**Density, mean nearest-neighbour distance and band gap in crystals of four elements**

Calculated with rev-vdW-DF2 in Quantum ESPRESSO: density, mean nearest-neighbour distance and band gap of 9 crystals of four elements. Mean atomic mass is a property of the formula, not a result of these runs.

```
crystal      structure  density (g/cm³)  mean atomic mass (u)  mean nearest-neighbour distance (Å)  band gap (eV)
MgSi2GeO6           R3            3.525                 24.91                                 1.82           3.02
TiReMo2S8        P-6m2            5.216                 56.87                                 2.41           0.00
Al2CdSnO6        P-3m1            5.357                 38.11                                 1.93           0.00
ZrHfSeS3          P3m1            5.365                 74.14                                 2.58           0.43
GePbI2Br2         R-3m            5.393                115.57                                 3.05           1.32
Ge4Te2SeS           P1            5.406                 82.09                                 2.60           0.59
Ge2Sb4Te7Se         Cm            6.243                114.61                                 2.95           0.25
Hf2TeSeS2           Cm            6.956                104.61                                 2.62           0.00
W3MoTe2Se6       P-6m2            8.714                114.71                                 2.58           0.17
```

Sorting by density does not bring out any clear order in band gap. Of the crystals listed, 4 contain germanium. For them the band gap averages 1.29 eV. The remaining crystals average 0.12 eV. The density of Al2CdSnO6 (5.357 g/cm³) hardly differs from that of GePbI2Br2 (5.393 g/cm³). Their band gap, at 0.00 eV and 1.32 eV, differs a good deal.